The formation energy and mean nearest-neighbour distance of 15 crystals that contain lanthanum are given in the table below. None of these values is measured: each was calculated with rSCAN in GPAW.

```
crystal	formation energy (eV/atom)	mean nearest-neighbour distance (Å)
LaGa6 (Pm-3m)	0.19	2.56
Li2La (P6/mmm)	0.10	3.16
LaScNb2O8 (I-4)	-3.37	1.94
LaTaO4 (P-4m2)	-3.16	2.16
LaCu2 (P6/mmm)	-0.20	2.71
LaYBe3As4 (P-6m2)	-0.70	2.36
LaMg3 (Fm-3m)	-0.15	3.25
LaZn (CsCl type)	-0.32	3.25
LaYGa2O6 (R32)	-2.95	2.04
LaScTaNbO8 (I-4)	-3.39	1.95
LaScTa2O8 (I-4)	-3.41	1.96
LaAl6 (Pm-3m)	0.45	2.68
LaB6 (Pm-3m)	-0.62	1.86
LaMg (CsCl type)	-0.13	3.45
LaH2 (fluorite)	-0.75	2.45
```

Of the crystals in the table, LaAl6 has the highest formation energy (0.45 eV/atom) and LaScTa2O8 has the lowest formation energy (-3.41 eV/atom). The data suggest that the mean nearest-neighbour distance tends to increase with the formation energy, even if not every crystal follows this. One exception concerns LaGa6 and LaZn. The formation energy is higher for LaGa6 (0.19 eV/atom) than for LaZn (-0.32 eV/atom), while the mean nearest-neighbour distance of LaGa6, at 2.56 Å, is smaller than that of LaZn, at 3.25 Å. The 5 crystals that contain oxygen have a mean formation energy of -3.26 eV/atom, whereas the others have a mean of -0.21 eV/atom.